Bulk modulus, volume per atom, shear modulus and minimum optical phonon frequency of crystals that contain nitrogen, calculated values

The following table reports calculated bulk modulus, volume per atom, shear modulus and minimum optical phonon frequency for 19 crystals that contain nitrogen. The calculations were made with PET-OMat-S, and UPET was used throughout.

\begin{tabular}{lrrrr}
\hline
crystal & bulk modulus (GPa) & volume per atom (Å³) & shear modulus (GPa) & min. optical phonon at Γ (cm⁻¹) \\
\hline
B2PN (Pmc2\_1) & 223 & 8.69 & 212 & 248 \\
Zr3C2N (P6\_3/mcm) & 225 & 12.75 & 149 & 191 \\
Nb2N3 (P-3m1) & 296 & 10.68 & 167 & 158 \\
HfTi2N3 (Immm) & 255 & 10.40 & 145 & 146 \\
TiNb2CN2 (I4/mmm) & 258 & 10.89 & 145 & 135 \\
Ta2VN3 (Pmn2\_1) & 336 & 10.24 & 219 & 127 \\
Zr4CrN5 (Immm) & 232 & 11.58 & 126 & 115 \\
YSc2In2N5 (C2/m) & 165 & 12.76 & 96 & 111 \\
Zn2GeSnN4 (Pc) & 142 & 12.83 & 77 & 106 \\
Si2PbN4 (I-42d) & 173 & 12.07 & 80 & 103 \\
ScIn2N3 (P-3m1) & 172 & 12.52 & 96 & 102 \\
Al4SbPN2 (Pmm2) & 104 & 16.49 & 38 & 101 \\
ZrHf4N5 (I4/mmm) & 252 & 11.75 & 134 & 82 \\
Zr6TiN7 (R-3m) & 239 & 11.78 & 133 & 78 \\
Ta4CN (P-3) & 273 & 13.72 & 121 & 77 \\
Zr2NbMo3N6 (P3m1) & 259 & 11.01 & 51 & 67 \\
CdSnSbN (P3m1) & 47 & 25.65 & 16 & 48 \\
Hf2TiVN4 (Cmmm) & 246 & 10.65 & 133 & -126 \\
YAlN2 (P-6m2) & 139 & 14.15 & 39 & -331 \\
\hline
\end{tabular}

At the upper end of the range in volume per atom stands CdSnSbN, with 25.65 Å³. At the lower end stands B2PN, with 8.69 Å³. A tendency is apparent: the volume per atom is mostly smaller in those crystals where the shear modulus is higher. Compare Zr3C2N and Zr2NbMo3N6: the shear modulus is higher for Zr3C2N (149 GPa against 51 GPa), whereas the volume per atom of Zr3C2N is larger (12.75 Å³ against 11.01 Å³). This does not follow the tendency.

The table lists phonon frequencies, with imaginary frequencies entered as negative numbers. Any such entry signifies that the structure is not stable as it stands. It should be borne in mind that such calculations do not establish whether all these crystals can be made. Some of them are purely hypothetical.